Comparing films that contain aluminium by surface energy and mean nearest-neighbour distance

This step of the workflow collects the surface energy and mean nearest-neighbour distance of 20 films that contain aluminium, each calculated with PET-MAD-S 1.6+D3(BJ) using UPET.

| crystal | crystal structure | film | surface energy (J/m²) | mean nearest-neighbour distance (Å) |
|---|---|---|---|---|
| AlGaInSb3(100) | Imm2 | 6.7 Å | 0.69 | 2.68 |
| Al2InSb3(11-20) | P3m1 | 9.0 Å | 0.68 | 2.67 |
| Al4GaSb5(11-20) | R3m | 6.6 Å | 0.78 | 2.64 |
| AlInSbAs(11-20) | P3m1 | 8.6 Å | 0.65 | 2.53 |
| AlGa3Bi2As2(010) | Cm | 6.5 Å | 0.63 | 2.52 |
| Al4BSb5(100) | Imm2 | 8.4 Å | 0.79 | 2.50 |
| GaAlAs2(11-20) | P3m1 | 10.0 Å | 0.85 | 2.43 |
| AlGa2As3(010) | Cmc2_1 | 10.4 Å | 0.80 | 2.41 |
| Al4GaAsP4(11-20) | R3m | 7.8 Å | 1.08 | 2.34 |
| AlGa4P5(11-20) | R3m | 5.8 Å | 1.12 | 2.32 |
| Al2GaBSb2As2(010) | Cm | 10.0 Å | 0.81 | 2.31 |
| AlP(10-10) | wurtzite | 10.0 Å | 1.05 | 2.31 |
| Sc4AlInN6(010) | Cmmm | 20.2 Å | 1.49 | 2.14 |
| Al2CS(11-20) | R3m | 6.9 Å | 1.48 | 1.98 |
| YSc2Al2N5(100) | C2/m | 9.2 Å | 3.49 | 1.98 |
| Al4C3(11-20) | R-3m | 5.0 Å | 2.31 | 1.93 |
| InAlN2(11-20) | P3m1 | 9.9 Å | 1.73 | 1.91 |
| Li5AlO4(010) | Pmmn | 6.4 Å | 1.41 | 1.80 |
| Al2O3(100) | C2/m | 5.8 Å | 0.93 | 1.78 |
| AlBN2(11-20) | R3m | 5.7 Å | 1.07 | 1.54 |

The surface energy ranges from 0.63 J/m² for AlGa3Bi2As2(010) to 3.49 J/m² for YSc2Al2N5(100). In this table, a larger mean nearest-neighbour distance mostly goes along with a lower surface energy. One exception is Sc4AlInN6(010) compared with Al2O3(100): its mean nearest-neighbour distance is larger, 2.14 Å against 1.78 Å, but its surface energy of 1.49 J/m² is higher than the 0.93 J/m² of Al2O3(100).